## Crystals of four elements: volume per atom, density and minimum direct gap

Below, 8 crystals of four elements are listed together with their volume per atom, density and minimum direct gap. All values were computed in VASP 6.6.1 with r2SCAN.

| crystal | structure | volume per atom (Å³) | density (g/cm³) | minimum direct gap (eV) |
|---|---|---|---|---|
| Sc2AlGaSe6 | Cm | 23.57 | 4.65 | 0.8 |
| ZnHgPbSe3 | P3m1 | 30.04 | 6.54 | 1.1 |
| TaPb2BiO6 | Fm-3m | 15.42 | 9.70 | 1.2 |
| MgCdPb2O4 | P4mm | 16.55 | 7.71 | 2.1 |
| SiGeSn2O8 | C2/m | 10.29 | 6.27 | 2.3 |
| Na2GaInS4 | I-4 | 24.56 | 3.03 | 2.9 |
| ZrSnPb2O6 | P4/mmm | 13.88 | 8.62 | 3.0 |
| LiYTi2O6 | Pmn2_1 | 10.77 | 4.43 | 3.4 |

TaPb2BiO6 and Na2GaInS4 mark the two ends of the density range, at 9.70 g/cm³ and 3.03 g/cm³ respectively. A comparison of the density and minimum direct gap columns reveals no consistent trend. For the crystals that contain lead, 4 in number, the density averages 8.14 g/cm³. The others average 4.59 g/cm³.